For 8 crystals of space group P-6m2 that contain oxygen we calculated the lattice parameter a, density and maximum atomic spin moment with PBE+D3(BJ) in VASP 6.6.1. The values are set out in the following table.

| crystal | a (Å) | density (g/cm³) | max. spin moment of an atom (μB) |
|---|---|---|---|
| VGaSe2O2 | 2.79 | 5.7 | 0.41 |
| NbVO4 | 2.86 | 5.1 | 0.61 |
| RuWO4 | 2.86 | 8.3 | 0.53 |
| VSbO4 | 2.95 | 5.5 | 0.53 |
| ScVSe2O2 | 2.92 | 5.4 | 0.38 |
| VBiSe2O2 | 2.95 | 7.5 | 0.38 |
| VWO4 | 2.79 | 7.5 | 0.55 |
| VAlSe2O2 | 2.77 | 5.1 | 0.39 |

Comparing density with lattice parameter a across the table shows no obvious pattern.